The density, volume per atom and c-axis lattice thermal conductivity at 300 K of 6 crystals that contain palladium were computed in VASP at the PBEsol level and are listed here.

| crystal | density (g/cm³) | volume per atom (Å³) | c-axis lattice thermal conductivity at 300 K (W/(m K)) |
|---|---|---|---|
| Cs2PdCl4 (P4/mmm) | 3.393 | 35.941 | 1 |
| Rb2PdCl4 (P4/mmm) | 3.141 | 31.652 | 1 |
| BaPdTe (I4_1md) | 7.259 | 28.316 | 2 |
| Cs2PdC2 (P-3m1) | 4.640 | 28.363 | 14 |
| Rb2PdC2 (P-3m1) | 3.874 | 25.833 | 15 |
| K2PdC2 (P-3m1) | 2.953 | 23.464 | 16 |

Where the volume per atom is larger, the c-axis lattice thermal conductivity at 300 K is usually lower. The tendency fails for Cs2PdC2 and BaPdTe. Although Cs2PdC2 has the larger volume per atom, 28.363 Å³ against 28.316 Å³, its c-axis lattice thermal conductivity at 300 K of 14 W/(m K) is higher than the 2 W/(m K) of BaPdTe. In the series K2PdC2 16 W/(m K), Rb2PdC2 15 W/(m K), Cs2PdC2 14 W/(m K), one element moves down a group, and the c-axis lattice thermal conductivity at 300 K falls at each step.